Table of minimum direct gap, ionisation energy and electron affinity for films that contain nitrogen

The table lists minimum direct gap, ionisation energy and electron affinity for 7 films that contain nitrogen, calculated with r2SCAN in VASP 6.6.1. Structures were relaxed beforehand with PBE.

```
crystal,crystal structure,film,minimum direct gap (eV),ionisation energy (eV),electron affinity (eV)
YSc5N6(100),C2/m,20.6 Å,0.2,4.0,3.73
AlN(10-10),wurtzite,16.3 Å,3.3,5.8,2.64
GaInN2(010),Cm,5.1 Å,0.8,5.5,4.69
GaAlN2(010),Cm,7.9 Å,2.5,6.0,3.41
NaNO2(010),Imm2,8.2 Å,2.2,6.5,4.37
Al4N3F3(100),C2,16.4 Å,2.1,4.9,2.82
AlGa2In3N6(10-10),P31m,5.1 Å,0.9,5.4,4.54
```

The minimum direct gap ranges from 0.2 eV for YSc5N6(100) to 3.3 eV for AlN(10-10). The ionisation energy and the minimum direct gap tend to increase together across the table. Counterexample: GaInN2(010), ionisation energy 5.5 eV, minimum direct gap 0.8 eV, against Al4N3F3(100), ionisation energy 4.9 eV, minimum direct gap 2.1 eV. The ionisation energy is higher for GaInN2(010), the minimum direct gap smaller. The 4 crystals that contain aluminium have a mean minimum direct gap of 2.2 eV, the others one of 1.1 eV.